The table below lists the mean nearest-neighbour distance, minimum direct gap and formation energy of 9 crystals of two elements. I calculate all values with RPBE+D3 in VASP 6.6.1.

| crystal | mean nearest-neighbour distance (Å) | minimum direct gap (eV) | formation energy (eV/atom) |
|---|---|---|---|
| GaP (zinc blende) | 2.3741 | 1.813 | -0.4465 |
| GeS2 (I-42d) | 2.2581 | 2.573 | -0.3957 |
| In2O3 (R-3c) | 2.1605 | 1.080 | -1.5103 |
| In2O3 (R3m) | 2.1591 | 0.800 | -1.4390 |
| In2O3 (R-3) | 2.1499 | 1.133 | -1.4468 |
| SnO2 (P3_221) | 1.9782 | 1.884 | -1.2805 |
| GaN (zinc blende) | 1.9640 | 1.654 | -0.4358 |
| SnO2 (C222_1) | 1.9617 | 2.076 | -1.2085 |
| SnO2 (P6_222) | 1.9579 | 1.903 | -1.1786 |

GaP has the largest mean nearest-neighbour distance in the table, 2.3741 Å, and SnO2 (P6_222) the smallest, 1.9579 Å. In this table, the minimum direct gap does not follow the mean nearest-neighbour distance in any clear way.